I ran rev-vdW-DF2 calculations in VASP 6.6.1 for 18 crystals of space group P3m1 that contain sulfur, and the table collects their minimum direct gap and density.

```
crystal     minimum direct gap (eV)  density (g/cm³)
Mo4TeSe5S2                     0.41              6.6
AlGe2SbS5                      0.74              4.1
B2CS                           3.80              2.8
AlGe2BiS5                      0.75              4.8
PbSnS2                         0.87              5.1
Mo4Se7S                        0.95              6.7
Zr4Se5S3                       0.87              4.9
PtSnS4                         1.40              5.8
Zr2HfTiS8                      0.41              4.3
BiSbS3                         0.56              5.5
Ge3TeSeS                       0.54              5.4
MgGe2SnS5                      0.53              3.9
WMoTeS3                        1.18              7.1
W4TeSe5S2                      0.48              8.9
ScGe2BiS5                      0.93              4.7
AgBiS2                         1.55              5.7
HfTiS4                         0.48              4.7
TiSn4Se8S2                     0.38              5.4
```

Knowing the density of a crystal here tells you little about its minimum direct gap. The highest density in the table belongs to W4TeSe5S2 (8.9 g/cm³), the lowest to B2CS (2.8 g/cm³).